# Calculated band gap and effective electron mass of crystals that contain zirconium

Using PBEsol as implemented in CP2K, we computed the band gap and effective electron mass of 10 crystals that contain zirconium. The table below summarizes these values. All structures had previously been relaxed with r2SCAN, a different method from the one used for the properties.

```
crystal,structure,band gap (eV),electron mass (mₑ)
ZrSi3Ge2O12,P1,4.37,0.589
Zr3HfO8,P-4m2,4.14,0.821
Zr2GeSnO8,I-4,3.60,0.610
KYZr2O6,Amm2,3.56,1.114
KLaZrSnO6,P-42c,2.98,0.499
ZrHfSn2O8,Pm,2.87,0.472
Sr2ZrPbO6,Fm-3m,2.68,0.369
ZrSi4Ge2SnO16,Cm,2.57,0.428
ZrSi2O6,Immm,2.03,0.516
Zr3GeO8,Pmmm,1.23,0.349
```

The values of the effective electron mass span from 0.349 mₑ, found for Zr3GeO8, to 1.114 mₑ, found for KYZr2O6. In general, the band gap is larger where the effective electron mass is larger, although the trend is not strict. Compare KYZr2O6 with ZrSi3Ge2O12. The effective electron mass is larger for KYZr2O6 (1.114 mₑ against 0.589 mₑ), but the band gap of KYZr2O6 is smaller (3.56 eV against 4.37 eV).